Table of volume per atom, formation energy and density for crystals of space group Cm

None of the numbers below were measured. The volume per atom, formation energy and density of these 6 crystals of space group Cm were calculated with PET-OMAD-S in UPET. Unlike the other properties, the mean atomic mass needs no calculation beyond simple arithmetic, since it comes straight from the formula.

```
crystal     volume per atom (Å³)  formation energy (eV/atom)  density (g/cm³)  mean atomic mass (u)
Sc4AlInBN7                  10.8                      −1.210              4.7                    31
Al5GaP6                     20.4                      −0.535              2.6                    33
Si2Ge3Sn                    23.4                       0.053              4.6                    65
TaMoCN                      10.4                      −0.752             12.0                    76
Ga4Sb2AsP                   24.7                      −0.211              5.3                    79
Ge3SnTe4                    27.3                      −0.141              6.4                   106
```

No crystal in the table exceeds the density of TaMoCN, at 12.0 g/cm³, and none falls below that of Al5GaP6, at 2.6 g/cm³. Look down the table and a trend appears: crystals whose density is higher usually have a mean atomic mass that is higher. Not every crystal fits. Sc4AlInBN7 has a density of 4.7 g/cm³ and Al5GaP6 one of 2.6 g/cm³, so the density of Sc4AlInBN7 is higher. Yet the mean atomic mass of Sc4AlInBN7 is lower: 31 u against 33 u. Despite its heavier atoms, Al5GaP6 falls behind Sc4AlInBN7 in density. Each of its atoms occupies 20.4 Å³, against 10.8 Å³ in Sc4AlInBN7, and since density is mean atomic mass divided by volume per atom, this is the whole story.